The table lists the surface energy and density of states near the Fermi level of 10 films with (110) faces that contain gold, calculated with PBEsol in GPAW 26.7.0.

| crystal | crystal structure | film | surface energy (J/m²) | DOS within 0.2 eV of the Fermi level (states/eV per atom) |
|---|---|---|---|---|
| Ti2CuAu(110) | P4mm | 9.0 Å | 1.85 | 0.845 |
| Mn2AlAu(110) | Pmmm | 6.7 Å | 1.53 | 0.845 |
| GaCoAgAu(110) | P4mm | 6.1 Å | 1.27 | 0.730 |
| TiAu4(110) | I4/m | 13.7 Å | 1.45 | 0.540 |
| MnAlAu2(110) | Heusler | 6.7 Å | 1.22 | 0.444 |
| LuAuSn(110) | half-Heusler | 9.3 Å | 1.41 | 0.443 |
| NaAuPb(110) | Fmmm | 7.3 Å | 0.54 | 0.423 |
| Mg2CdAu(110) | Heusler | 4.7 Å | 0.77 | 0.388 |
| AlGaAu(110) | P4mm | 8.6 Å | 0.81 | 0.330 |
| Au(110) | fcc | 7.2 Å | 1.22 | 0.325 |

The density of states near the Fermi level and the surface energy mostly rise together: crystals with a higher density of states near the Fermi level usually show a higher surface energy. Compare NaAuPb(110) and Au(110): the first has the higher density of states near the Fermi level, 0.423 states/eV per atom against 0.325 states/eV per atom, but its surface energy is lower, 0.54 J/m² against 1.22 J/m².